Calculations with PBEsol in VASP provide the density, density of states near the Fermi level and volume per atom of the 16 crystals of space group Cm that contain carbon gathered in the table below. The mean atomic mass is listed alongside the calculated values, although it follows simply from the composition given by the formula.

| crystal | density (g/cm³) | DOS within 0.2 eV of the Fermi level (states/eV per atom) | mean atomic mass (u) | volume per atom (Å³) |
|---|---|---|---|---|
| Si4Ge4SnC | 4.5 | 0.080 | 53.36 | 19.7 |
| SiSnC8 | 4.9 | 0.089 | 24.29 | 8.2 |
| Si4GeC5 | 3.8 | 0.099 | 24.50 | 10.8 |
| Si3C2 | 3.0 | 0.129 | 21.66 | 11.9 |
| W4MoC5 | 14.4 | 0.161 | 89.14 | 10.3 |
| Si3Ge3SnC | 4.7 | 0.182 | 54.11 | 19.3 |
| HfTa2NbC4 | 12.6 | 0.298 | 85.17 | 11.2 |
| NbW2CN2 | 13.4 | 0.304 | 83.44 | 10.3 |
| Ta2Nb4C3 | 10.3 | 0.332 | 85.51 | 13.7 |
| VW2CN2 | 13.2 | 0.341 | 76.44 | 9.6 |
| GePb4C | 8.8 | 0.347 | 152.24 | 28.6 |
| Nb3CrC2N2 | 7.7 | 0.350 | 47.84 | 10.3 |
| Nb3WC2 | 10.1 | 0.390 | 81.10 | 13.4 |
| TaNb3V2C3 | 8.6 | 0.404 | 66.40 | 12.7 |
| Zr2HfMoC2N2 | 8.7 | 0.509 | 63.62 | 12.1 |
| Ti3Ta2CN4 | 9.3 | 0.586 | 57.35 | 10.2 |

The densities range from 3.0 g/cm³ for Si3C2 up to 14.4 g/cm³ for W4MoC5. Comparing the density with the mean atomic mass, one finds that the two mostly rise together, a higher density going with a higher mean atomic mass in most of the table. The tendency does not hold everywhere. Compared with GePb4C, VW2CN2 has the higher density (13.2 g/cm³ against 8.8 g/cm³) but a mean atomic mass that is lower, 76.44 u against 152.24 u. The comparison between GePb4C and VW2CN2 shows that heavier atoms do not by themselves mean a higher density. Each atom in GePb4C occupies 28.6 Å³, in VW2CN2 only 9.6 Å³, and since density is mean atomic mass divided by volume per atom, this larger volume makes GePb4C the less dense of the two. A mean density of 4.2 g/cm³ is found for the 5 crystals that contain silicon, and of 10.6 g/cm³ for the rest.